We calculated the surface energy, maximum atomic spin moment, ionisation energy and band gap of 9 films that contain gadolinium with PBE in VASP 6.6.1, and the results are listed below.

```
crystal	crystal structure	film	surface energy (J/m²)	max. spin moment of an atom (μB)	ionisation energy (eV)	band gap (eV)
GdVO4(110)	I4_1/amd	7.7 Å	0.680	6.8	7.35	2.6
GdCl3(0001)	P6_3/m	6.1 Å	0.353	6.8	7.11	1.3
GdH3O3(0001)	P6_3/m	3.6 Å	0.181	6.8	5.45	3.9
GdAgS2(11-20)	R3m	4.4 Å	0.403	6.8	4.74	1.0
KGdSeO(11-20)	R3m	7.7 Å	0.209	6.8	4.38	1.9
GdYSb2(11-20)	R-3m	4.4 Å	0.852	6.8	4.32	0.5
NaGdO2(001)	I4_1/amd	10.6 Å	0.630	6.8	3.88	2.4
GdInN2(11-20)	R-3m	3.5 Å	1.234	6.8	3.65	0.3
GdO(110)	zinc blende	7.6 Å	0.427	6.8	2.89	0.2
```

Of all the crystals in the table, GdVO4(110) has the highest ionisation energy at 7.35 eV, while GdO(110) has the lowest ionisation energy at 2.89 eV. If you sort the crystals by ionisation energy, the band gap generally climbs along with it, if not at every single step. Not every crystal fits, though. GdAgS2(11-20) has a higher ionisation energy than NaGdO2(001) (4.74 eV against 3.88 eV), yet a smaller band gap (1.0 eV against 2.4 eV).